# Computed mean nearest-neighbour distance and minimum direct gap for films that contain nitrogen

Values for mean nearest-neighbour distance and minimum direct gap of 13 films that contain nitrogen come from PBE calculations run in Quantum ESPRESSO.

```
crystal,crystal structure,film,mean nearest-neighbour distance (Å),minimum direct gap (eV)
BN(10-10),wurtzite,19.9 Å,1.5381,4.659
AlN(10-10),wurtzite,5.4 Å,1.8024,2.631
AlGa2N3(11-20),P3m1,9.5 Å,1.8921,1.797
Ti2N2O(010),Cc,5.2 Å,1.8762,1.607
YAl2InN4(11-20),P3m1,6.8 Å,1.9298,1.470
GaN(110),zinc blende,11.2 Å,1.9338,1.454
Sc3Al2N5(010),Immm,4.4 Å,2.0854,1.108
Al2In2P3N(11-20),–,"8 Å, N at the surface",2.1838,0.967
Ga4In2AsP4N(100),–,"8 Å, N at the surface",2.2760,0.966
Ga3AsPN(11-20),P3m1,5.6 Å,2.1689,0.931
YScAlN3(11-20),P3m1,4.8 Å,2.0535,0.682
Sc2InN3(10-10),–,"11 Å, N at the surface",2.1355,0.387
AlIn2N3(100),Cmc2_1,5.1 Å,1.9808,0.312
```

BN(10-10) has the largest minimum direct gap (4.659 eV), AlIn2N3(100) the smallest (0.312 eV). The mean nearest-neighbour distance and the minimum direct gap tend to move in opposite directions: larger mean nearest-neighbour distance, smaller minimum direct gap. Compare Al2In2P3N(11-20) and AlIn2N3(100): the mean nearest-neighbour distance of Al2In2P3N(11-20) is larger (2.1838 Å against 1.9808 Å), while its minimum direct gap is larger (0.967 eV against 0.312 eV). The minimum direct gap averages 0.820 eV over the 5 crystals that contain indium and 1.859 eV over the rest.